## Maximum atomic spin moment and density of states near the Fermi level in a set of point defects in crystals that contain cobalt

The table below lists maximum atomic spin moment and density of states near the Fermi level for 13 point defects in crystals that contain cobalt, calculated with LDA in SIESTA 5.4.2. Before these calculations, all structures were relaxed with PBEsol.

| crystal | crystal structure | defect | max. spin moment of an atom (μB) | DOS within 0.4 eV of the Fermi level (states/eV per atom) |
|---|---|---|---|---|
| MnCo2Sn | Heusler | 12.5% Ga | 3.2 | 0.54 |
| Fe3CoNiPt | P4mm | 16.7% Al | 2.7 | 0.96 |
| Fe6Co2Ni3Pt | Amm2 | 8.33% Ru | 2.5 | 1.21 |
| Co2Cu | P-3m1 | 4.17% Fe | 2.5 | 0.99 |
| CoPt | P4/mmm | Pt vacancy, cell of 31 atoms | 1.8 | 1.33 |
| Co2Pd | Immm | 10% Ni | 1.7 | 1.12 |
| Sr2CoCu2S2O2 | I4/mmm | Ni-doped, cell of 36 atoms | 1.7 | 0.53 |
| Co3Rh3Ru2 | P3m1 | 8.33% Zn | 1.6 | 1.30 |
| YCo5 | P6/mmm | 10% Ni | 1.3 | 1.55 |
| CaCo2As2 | I4/mmm | As-on-Co antisite, cell of 25 atoms | 0.5 | 0.71 |
| AlCo | R-3m | Al-on-Co antisite, cell of 32 atoms | 0.5 | 0.91 |
| CoPtO2 | R-3m | 25% Cu | 0.5 | 0.57 |
| Al2Co | CdI2 type | 12.5% Ga | 0.2 | 0.69 |

Across these crystals, the density of states near the Fermi level does not follow the maximum atomic spin moment in any obvious way.